I ran PBE calculations in GPAW 26.7.0 on 12 crystals of space group C2/m that contain lead, and the table below collects their band gaps. Structures had been relaxed with PBEsol prior to these runs. The mean atomic mass is not a calculated result. It follows directly from the formula.

| crystal | mean atomic mass (u) | band gap (eV) |
|---|---|---|
| CdSn2PbS4 | 86 | 0.355 |
| Pb2OF5 | 66 | 0.913 |
| Pb6SeS5 | 124 | 0.292 |
| Pb2TeSe | 155 | 0.393 |
| Hg2Pb3Te5 | 166 | 0.000 |
| LaTaPb2O6 | 83 | 1.881 |
| WPb2O5 | 85 | 2.878 |
| TaReSi2Pb2 | 140 | 0.000 |
| TaFeSi2Pb2 | 118 | 0.000 |
| BaHgPb | 182 | 0.000 |
| Ge3PbTe2Se2 | 105 | 0.275 |
| TaMnSi2Pb2 | 118 | 0.000 |

Where the band gap is larger, the mean atomic mass is usually lower. Pb2TeSe and TaFeSi2Pb2 do not fit the tendency. With 0.393 eV against 0.000 eV, Pb2TeSe has the larger band gap, while its mean atomic mass of 155 u is higher than the 118 u of TaFeSi2Pb2.

With PBE, band gaps are usually underestimated relative to measurement. These calculations do not show whether every one of these crystals can be made, and some exist only on paper.